### Point defects in crystals that contain phosphorus and their change in volume per atom and distance to the site's neighbours

We worked through 10 point defects in crystals that contain phosphorus in GPAW 26.7.0, computing the change in volume per atom and distance to the site's neighbours of each with PBEsol, and the results went into the table below.

```
crystal     crystal structure                      defect  change in volume (%)  mean distance to neighbours (Å)
LiAgP2S6                   C2                    16.7% As                -0.723                            2.207
Al5B2As5P2                R3m  Si-doped, cell of 42 atoms                -0.655                            2.346
Al3As2P                 I-4m2  Zn-doped, cell of 30 atoms                -0.265                            2.405
LaRu2P2                I4/mmm                      10% Ag                 1.924                            2.514
TaP                    I4_1md                      10% Nb                -0.009                            2.518
TaNbP2                   Imm2                    11.1% Hf                 0.727                            2.562
Al2In3As4P                R3m  Cd-doped, cell of 30 atoms                 0.918                            2.613
In5As2P3                   Cm                    16.7% Sn                 3.070                            2.745
YP                  rock salt                      25% Zr                -5.662                            2.746
Ca3PCl3                 Pm-3m  Se-doped, cell of 28 atoms                -0.079                            2.889
```

Looking down the change in volume per atom column, In5As2P3 with 16.7% Sn came out on top with 3.070 %, while YP with 25% Zr was at the other end with -5.662 %. Between distance to the site's neighbours and change in volume per atom we found no clear relation in this table.